**Calculated band gaps of crystals of space group R3**

For 7 crystals of space group R3, the band gaps given here were calculated with r2SCAN+rVV10, using VASP. All structures used here were previously relaxed with rev-vdW-DF2. While the other quantities are calculated, the mean atomic mass is fixed by the chemical formula.

```
crystal,band gap (eV),mean atomic mass (u)
PtMoSnSe6,0.00,98.2
CrRuBr3Cl3,0.00,62.4
Mo2GePbTe6,0.00,123.7
TiFeCl6,0.38,39.6
CrFeBr3Cl3,1.11,56.7
Mn2P2Se3S3,1.44,50.5
AlGa2B3N6,2.67,23.6
```

The band gap and the mean atomic mass tend to move in opposite directions: where the band gap is larger, the mean atomic mass is mostly lower. One departure from this pattern concerns CrFeBr3Cl3 and TiFeCl6. The band gap of CrFeBr3Cl3 is larger (1.11 eV against 0.38 eV), while its mean atomic mass is higher (56.7 u against 39.6 u).

The calculations do not show that every one of these crystals can be produced, and a number of them are purely hypothetical.